This table reports calculated volume per atom and density for 8 crystals that contain niobium. The calculations used PET-MAD-S 1.6 in UPET 0.3.1.

| crystal | volume per atom (Å³) | density (g/cm³) |
|---|---|---|
| NbVN2 (P3m1) | 11.8 | 6.0 |
| Nb2CS (P6_3/mmc) | 14.0 | 6.8 |
| NbCrGe (P-62m) | 14.6 | 8.2 |
| ZrNbRu2Si2 (Pm) | 15.2 | 8.0 |
| NbP (I4_1md) | 16.0 | 6.4 |
| Nb3AlPtMo3 (Pmm2) | 16.3 | 10.0 |
| NbAu2 (P6/mmm) | 17.3 | 15.6 |
| Hf2TaNbGe4 (Pmmm) | 17.6 | 10.9 |

NbAu2 has the highest density in the table (15.6 g/cm³), and NbVN2 the lowest density (6.0 g/cm³). A larger volume per atom generally goes with a higher density in this set. NbP and NbCrGe run counter to this trend. The volume per atom is 16.0 Å³ for NbP and 14.6 Å³ for NbCrGe, whereas the density is 6.4 g/cm³ and 8.2 g/cm³, so that the density of NbP is lower despite its larger volume per atom. Dividing the mean atomic mass in u by the volume per atom in Å³ and multiplying by 1.6605 gives the density in g/cm³.